## Change in volume per atom, maximum gap near the Fermi level and distance to the site's neighbours in point defects in crystals that contain thorium

Here we collect the change in volume per atom, maximum gap near the Fermi level and distance to the site's neighbours of 9 point defects in crystals that contain thorium. The values come from calculations with PBEsol, run in the unnamed plane-wave code.

<table>
<tr><th>crystal</th><th>crystal structure</th><th>defect</th><th>change in volume (%)</th><th>max. gap near the Fermi level (eV)</th><th>mean distance to neighbours (Å)</th></tr>
<tr><td>ThSnI6</td><td>P-31c</td><td>Y-doped, cell of 32 atoms</td><td>-2.55</td><td>1.629</td><td>2.9985</td></tr>
<tr><td>Th2SiGeO8</td><td>I-4m2</td><td>B-doped, cell of 48 atoms</td><td>-2.07</td><td>4.081</td><td>1.4926</td></tr>
<tr><td>ThPtSn</td><td>half-Heusler</td><td>Zr-doped, cell of 24 atoms</td><td>-2.05</td><td>0.631</td><td>2.7783</td></tr>
<tr><td>ThPdSn</td><td>half-Heusler</td><td>12.5% As</td><td>-1.13</td><td>0.269</td><td>2.9229</td></tr>
<tr><td>ThSeO</td><td>P4/nmm</td><td>S-doped, cell of 24 atoms</td><td>-0.81</td><td>0.622</td><td>3.2042</td></tr>
<tr><td>ThSiO4</td><td>I4_1/amd</td><td>La-doped, cell of 48 atoms</td><td>0.50</td><td>4.980</td><td>2.4638</td></tr>
<tr><td>ThHf2O6</td><td>P-31m</td><td>5.56% N</td><td>0.61</td><td>3.235</td><td>2.2300</td></tr>
<tr><td>ThTi2O6</td><td>C2/c</td><td>12.5% In</td><td>1.69</td><td>3.183</td><td>2.1349</td></tr>
<tr><td>ThS2</td><td>Pnma</td><td>I-doped, cell of 24 atoms</td><td>2.75</td><td>0.812</td><td>3.2497</td></tr>
</table>

In most cases, a larger maximum gap near the Fermi level comes with a smaller distance to the site's neighbours. I-doped ThS2 and ThPdSn with 12.5% As break the pattern. The maximum gap near the Fermi level is 0.812 eV for I-doped ThS2 and 0.269 eV for ThPdSn with 12.5% As. The distance to the site's neighbours is 3.2497 Å for I-doped ThS2 and 2.9229 Å for ThPdSn with 12.5% As, so that of I-doped ThS2 is larger. This is not the only exception. For Y-doped ThSnI6 and Zr-doped ThPtSn, the maximum gap near the Fermi level is 1.629 eV and 0.631 eV, so Y-doped ThSnI6 has the larger maximum gap near the Fermi level. The distance to the site's neighbours is 2.9985 Å for Y-doped ThSnI6 and 2.7783 Å for Zr-doped ThPtSn, so the distance to the site's neighbours of Y-doped ThSnI6 is larger. Among these crystals, 5 contain oxygen. Their mean maximum gap near the Fermi level is 3.220 eV. For the rest it is 0.835 eV.